### Formation energy and Fermi velocity for crystals that contain tantalum

For 17 crystals that contain tantalum, the formation energy and Fermi velocity below were calculated with PBEsol using the unnamed code.

<table>
<tr><th>crystal</th><th>formation energy (eV/atom)</th><th>mean Fermi velocity (×10⁵ m/s)</th></tr>
<tr><td>Ta2CuRu (Cmmm)</td><td>-0.082</td><td>4.85</td></tr>
<tr><td>TaWC2 (Imm2)</td><td>-0.250</td><td>3.37</td></tr>
<tr><td>TiTaMo2 (P2/m)</td><td>-0.084</td><td>3.99</td></tr>
<tr><td>Ta2V (I4/mmm)</td><td>0.029</td><td>4.05</td></tr>
<tr><td>TaAlPt2 (P4/mmm)</td><td>-0.806</td><td>4.58</td></tr>
<tr><td>TaW3 (P4/mmm)</td><td>-0.093</td><td>7.72</td></tr>
<tr><td>TaAlCN (P3m1)</td><td>-0.501</td><td>2.58</td></tr>
<tr><td>TiTaMo2 (Heusler)</td><td>-0.124</td><td>5.03</td></tr>
<tr><td>TiTaSi2 (P-6m2)</td><td>-0.458</td><td>6.58</td></tr>
<tr><td>ErTaC2 (R-3m)</td><td>-0.545</td><td>0.93</td></tr>
<tr><td>TaCu2W (Heusler)</td><td>0.404</td><td>2.95</td></tr>
<tr><td>Ta2SiGe (Pmmm)</td><td>-0.204</td><td>7.36</td></tr>
<tr><td>TaNbGe2 (P-6m2)</td><td>0.290</td><td>3.75</td></tr>
<tr><td>TiTaIr2 (P4/mmm)</td><td>-0.723</td><td>4.19</td></tr>
<tr><td>TaAl3 (P4/mmm)</td><td>-0.108</td><td>6.09</td></tr>
<tr><td>TaCoSi2 (Pmmm)</td><td>-0.304</td><td>3.06</td></tr>
<tr><td>TaRhW2 (P4/mmm)</td><td>0.030</td><td>4.11</td></tr>
</table>

The Fermi velocity ranges from 0.93 ×10⁵ m/s for ErTaC2 to 7.72 ×10⁵ m/s for TaW3. In this table, the formation energy does not follow the Fermi velocity in any clear way. TiTaIr2 and TaRhW2 are close in Fermi velocity, at 4.19 ×10⁵ m/s and 4.11 ×10⁵ m/s, yet far apart in formation energy, at -0.723 eV/atom and 0.030 eV/atom. Of the crystals, 3 contain carbon. Their mean Fermi velocity is 2.29 ×10⁵ m/s, against 4.88 ×10⁵ m/s for the rest.